Listed here are the minimum direct gap, Poisson's ratio and longitudinal speed of sound of 13 crystals of space group Imm2. All values were obtained from PBEsol calculations run in VASP.

```
crystal     minimum direct gap (eV)  Poisson's ratio  longitudinal speed of sound (km/s)
ZnCd2Se3                       0.62            0.349                                 3.8
Sc2AlN3                        2.46            0.352                                 8.3
In2B3N5                        1.34            0.289                                 8.1
Si3Ge2Sn                       0.23            0.236                                 5.7
Si4GeSn                        0.22            0.235                                 6.2
MgHg2S3                        0.54            0.374                                 3.7
Zn5Te2Se3                      0.77            0.301                                 4.1
Cu2SiSeS2                      0.34            0.322                                 5.4
B3Sb2As                        1.18            0.173                                 6.4
B3SbAs2                        1.28            0.163                                 7.0
Si2N2O                         4.75            0.198                                 9.1
SrSc2TiO6                      2.93            0.328                                 6.8
Zn3CdHgSe5                     0.42            0.340                                 3.8
```

The highest longitudinal speed of sound in the table is found for Si2N2O (9.1 km/s), and the lowest longitudinal speed of sound for MgHg2S3 (3.7 km/s). On the whole, minimum direct gap increases along with longitudinal speed of sound: where the longitudinal speed of sound is higher, the minimum direct gap is usually larger too. An exception is found for Si4GeSn and ZnCd2Se3: Si4GeSn has the higher longitudinal speed of sound of the two (6.2 km/s against 3.8 km/s), yet its minimum direct gap is smaller (0.22 eV against 0.62 eV). The 3 crystals that contain nitrogen have a mean longitudinal speed of sound of 8.5 km/s. For the remaining crystals it is 5.3 km/s.